### Table of maximum atomic spin moment and maximum gap near the Fermi level for point defects in crystals that contain sulfur

The maximum atomic spin moment and maximum gap near the Fermi level shown here for 10 point defects in crystals that contain sulfur are calculated values. Quantum ESPRESSO 7.5 was used, with PBE as the method.

```
crystal	crystal structure	defect	max. spin moment of an atom (μB)	max. gap near the Fermi level (eV)
Cs4SnS4	P-43m	Cl-doped, cell of 36 atoms	0.1	0.941
LiAlS2	P3m1	Li vacancy, cell of 35 atoms	0.1	1.316
Tl2SnAs2S6	P-3	S-on-Tl antisite, cell of 33 atoms	0.2	0.300
S	P3_221	Bi-doped, cell of 27 atoms	0.2	0.838
MoSeS	–	V-doped, sheet, cell of 36 atoms	0.3	1.156
Li8S3O	Pm-3m	P-doped, cell of 48 atoms	0.3	2.424
K2S	antifluorite	Bi-doped, cell of 24 atoms	0.5	1.149
Rb2GeS3	C2/m	5.56% N	0.6	1.136
FeS2	Pa-3	Fe-on-S antisite, cell of 24 atoms	1.9	0.491
CrAuS2	R-3m	Au vacancy, cell of 27 atoms	2.6	0.760
```

Between maximum gap near the Fermi level and maximum atomic spin moment, no clear connection can be made out for these crystals. Among the listed crystals, the maximum gap near the Fermi level is largest for P-doped Li8S3O, at 2.424 eV, and smallest for the S-on-Tl antisite in Tl2SnAs2S6, at 0.300 eV.